For 16 crystals that contain platinum, the table gives density of states near the Fermi level and formation energy. The values come from PBEsol calculations run in VASP 6.6.1. Mean atomic masses come straight from the formulas, not from the calculations.

| crystal | structure | mean atomic mass (u) | DOS within 0.2 eV of the Fermi level (states/eV per atom) | formation energy (eV/atom) |
|---|---|---|---|---|
| Co2CuPtO4 | P2/m | 55.06 | 0.323 | -0.93 |
| Al4NiCu2Pt | P4/mmm | 61.10 | 0.230 | -0.52 |
| MnFe6Pt | P4/mmm | 73.14 | 1.081 | 0.03 |
| Ni3PtGe4 | Cmmm | 82.71 | 0.495 | -0.12 |
| Co3PtSi2Sn2 | Pm | 83.18 | 0.610 | -0.29 |
| Co2NiPt | Cmmm | 92.91 | 1.110 | -0.02 |
| Ni2PdPt3Si3 | Amm2 | 99.26 | 0.228 | -0.63 |
| NiCuPt | P3m1 | 105.77 | 1.183 | -0.01 |
| LiAgPtSn | F-43m | 107.15 | 0.312 | -0.44 |
| MnPtGe | P6_3/mmc | 107.55 | 0.589 | -0.28 |
| PtRhSi | half-Heusler | 108.69 | 0.323 | -0.83 |
| Al4Pt2W3 | C222 | 116.62 | 0.712 | -0.09 |
| HfPtGe2 | Pmn2_1 | 129.71 | 0.367 | -0.55 |
| BaInPt | P-6m2 | 149.08 | 0.731 | -0.58 |
| NiPt2Os | P4/mmm | 159.77 | 1.278 | 0.16 |
| LiPdPt6 | P4/mmm | 160.48 | 1.020 | -0.21 |

As a rule, the entries with a higher formation energy are also those with a higher density of states near the Fermi level. Ni3PtGe4 and BaInPt go against this: Ni3PtGe4 has the higher formation energy of the two (-0.12 eV/atom against -0.58 eV/atom), yet its density of states near the Fermi level is lower, 0.495 states/eV per atom against 0.731 states/eV per atom. Another case runs against the tendency. The formation energy of Al4NiCu2Pt (-0.52 eV/atom) is higher than that of Co2CuPtO4 (-0.93 eV/atom), whereas the density of states near the Fermi level of Al4NiCu2Pt (0.230 states/eV per atom) is lower than the density of states near the Fermi level of Co2CuPtO4 (0.323 states/eV per atom).